Crystals of space group C2/m: density of states near the Fermi level and volume per atom

The table lists density of states near the Fermi level and volume per atom for 8 crystals of space group C2/m. All values were calculated with PBEsol in VASP.

\begin{tabular}{lrr}
\hline
crystal & DOS within 0.2 eV of the Fermi level (states/eV per atom) & volume per atom (Å³) \\
\hline
Al5Ni2 & 0.356 & 13.78 \\
Ti5C2N3 & 0.336 & 9.53 \\
ZrTaCo4Si4 & 0.486 & 12.76 \\
Ru3Sb4 & 0.574 & 19.55 \\
Zr2Hf3N5 & 0.316 & 11.52 \\
TaReSi2Pb2 & 0.352 & 17.68 \\
Zr2Ti2CoPt & 0.952 & 16.52 \\
Zr4CN3 & 0.292 & 12.05 \\
\hline
\end{tabular}

Zr2Ti2CoPt has the highest density of states near the Fermi level in the table, 0.952 states/eV per atom. Zr4CN3 has the lowest density of states near the Fermi level, 0.292 states/eV per atom. The volume per atom follows the density of states near the Fermi level in most cases. A higher density of states near the Fermi level tends to mean a larger volume per atom.

Ti5C2N3 goes against this: its density of states near the Fermi level is higher than that of Zr4CN3 (0.336 states/eV per atom against 0.292 states/eV per atom), yet its volume per atom is smaller (9.53 Å³ against 12.05 Å³). ZrTaCo4Si4 and TaReSi2Pb2 do not follow the trend either. The density of states near the Fermi level of ZrTaCo4Si4 (0.486 states/eV per atom) is higher than that of TaReSi2Pb2 (0.352 states/eV per atom), but the volume per atom of ZrTaCo4Si4 (12.76 Å³) is smaller than the volume per atom of TaReSi2Pb2 (17.68 Å³). Crystals that contain nitrogen number 3. On average their density of states near the Fermi level is 0.315 states/eV per atom. For the remaining crystals it is 0.544 states/eV per atom.